Computed change in volume per atom and substitution energy for a set of point defects in crystals that contain phosphorus

This entry collects the change in volume per atom and substitution energy of 9 point defects in crystals that contain phosphorus. The values are results of PET-OMat-S calculations performed with UPET.

\begin{tabular}{lrrrr}
\hline
crystal & crystal structure & defect & change in volume (\%) & substitution energy (eV) \\
\hline
CaZnNiP2 & I-4m2 & Ag-doped, cell of 25 atoms & 7.071 & 0.990 \\
LiZnP & half-Heusler & Pb-doped, cell of 48 atoms & 4.205 & 3.949 \\
Al3Ga3PN5 & P3m1 & Mg-doped, cell of 36 atoms & 1.241 & 1.128 \\
GaInAsP & Pmm2 & Pb-doped, −1\% biaxial strain in the (001) plane, cell of 32 atoms & 0.699 & 1.209 \\
AlIn2As2P & P3m1 & Sn-doped, cell of 24 atoms & 0.561 & 0.641 \\
GaBP2 & R3m & Mg-doped, cell of 28 atoms & 0.522 & 0.807 \\
AlGa2As2P & I-4m2 & Si-doped, cell of 30 atoms & -0.363 & 1.161 \\
GaIn2As2P & P3m1 & Si-doped, cell of 24 atoms & -2.218 & 0.412 \\
LiCrPBr & P3m1 & S-doped, cell of 36 atoms & -2.297 & 0.049 \\
\hline
\end{tabular}

The values of substitution energy lie between 0.049 eV, found for S-doped LiCrPBr, and 3.949 eV, found for Pb-doped LiZnP. Taken as a whole, the table shows a higher substitution energy for crystals whose change in volume per atom is larger. The tendency does not hold for Ag-doped CaZnNiP2 and Pb-doped GaInAsP. With a change in volume per atom of 7.071 %, Ag-doped CaZnNiP2 lies above Pb-doped GaInAsP at 0.699 %, yet the substitution energy of Ag-doped CaZnNiP2 is lower, with 0.990 eV against 1.209 eV.

All defects considered are neutral. Their energies are given for atoms exchanged with the pure elements.